## Table of ionisation energy, band gap and electron affinity for single layers that contain sulfur

This table covers ionisation energy, band gap and electron affinity for 9 single layers that contain sulfur. The numbers come from calculations. They were run in GPAW with rSCAN. The geometries were not relaxed in this step. They had been relaxed with PBEsol before.

\begin{tabular}{lrrr}
\hline
crystal & ionisation energy (eV) & band gap (eV) & electron affinity (eV) \\
\hline
Ge2SeS & 4.46 & 1.24 & 3.2 \\
ZrHfSe2S2 & 6.07 & 0.74 & 5.3 \\
Zr2SeS3 & 6.39 & 1.03 & 5.4 \\
TaRhS4 & 6.14 & 0.61 & 5.5 \\
RhSbS4 & 5.95 & 0.30 & 5.7 \\
CrPS4 & 6.12 & 1.24 & 4.9 \\
MnPS3 & 5.35 & 0.25 & 5.1 \\
SnPbSeS & 4.28 & 1.31 & 3.0 \\
CoPS4 & 6.08 & 1.14 & 4.9 \\
\hline
\end{tabular}

The electron affinity and the band gap tend to move in opposite directions. A larger electron affinity usually comes with a smaller band gap. Not every pair fits. Zr2SeS3 has the larger electron affinity, 5.4 eV compared with 5.1 eV for MnPS3. Its band gap, 1.03 eV, is larger than the 0.25 eV of MnPS3. Among these crystals, SnPbSeS has the largest band gap. MnPS3 has the smallest one. Consider the crystals that contain selenium. There are 4 of them. On average their band gap is 1.08 eV, against 0.71 eV for the others.